Crystals of space group P4/m compared by elastic constant C12 and lattice parameter a

We calculated the elastic constant C12 and lattice parameter a of 14 crystals of space group P4/m with MACE-MPA-0. The calculations used MACE 0.3.16. The table gives the results. The mean atomic mass follows directly from the composition. It is not computed.

| crystal | C12 (GPa) | a (Å) | mean atomic mass (u) |
|---|---|---|---|
| CaHfB4C4 | 322.7 | 5.295 | 31 |
| Y4AlPd4Bi | 53.6 | 7.610 | 102 |
| LaScB4C4 | 276.3 | 5.338 | 28 |
| Fe5NiRh4 | 125.9 | 6.687 | 75 |
| Sr2ZrSnO6 | 88.5 | 5.788 | 48 |
| Sr2ZrPbO6 | 85.4 | 5.894 | 57 |
| Fe5Rh4Ir | 126.8 | 6.754 | 88 |
| HfCd2SnO6 | 125.8 | 5.636 | 62 |
| Li2TaSbO6 | 114.8 | 5.422 | 41 |
| Li2TaNbO6 | 96.2 | 5.437 | 38 |
| CaTaB4C4 | 312.9 | 5.286 | 31 |
| Sr2HfSnO6 | 87.2 | 5.758 | 57 |
| CaMnB4C4 | 281.7 | 5.300 | 19 |
| TaNbAg2O6 | 115.9 | 5.615 | 59 |

The lattice parameter a largely runs against the elastic constant C12. Crystals with a higher elastic constant C12 mostly show a smaller lattice parameter a. Fe5Rh4Ir and Li2TaNbO6 go against this trend. The elastic constant C12 of Fe5Rh4Ir is higher (126.8 GPa against 96.2 GPa). Yet its lattice parameter a is larger: 6.754 Å against 5.437 Å.

Whether every crystal here can be made is not settled by these calculations. Some are hypothetical.